The table lists the electron affinity and band gap of 10 sheets that contain bismuth, all calculated with PBE in VASP 6.6.1.

```
crystal,electron affinity (eV),band gap (eV)
BiSbI2Br4,4.174,2.4
Bi4Te2Se3S,4.884,0.8
Bi2Se2O,4.260,1.0
BiSb5Se9,5.000,0.5
Bi2As4Te3Se6,4.824,0.7
LaBiSeSO,4.311,0.9
Bi3SbTe2Se4,4.837,0.9
Bi3Sb3Se8S,4.998,0.6
BiPS3,5.290,0.7
Bi4Te3S3,5.064,0.5
```

Crystals with a larger electron affinity tend to have a smaller band gap. BiPS3 and BiSb5Se9 provide a counterexample. The electron affinity of BiPS3 is larger (5.290 eV against 5.000 eV), but the band gap of BiPS3 is larger (0.7 eV against 0.5 eV). The electron affinity ranges from 4.174 eV for BiSbI2Br4 up to 5.290 eV for BiPS3.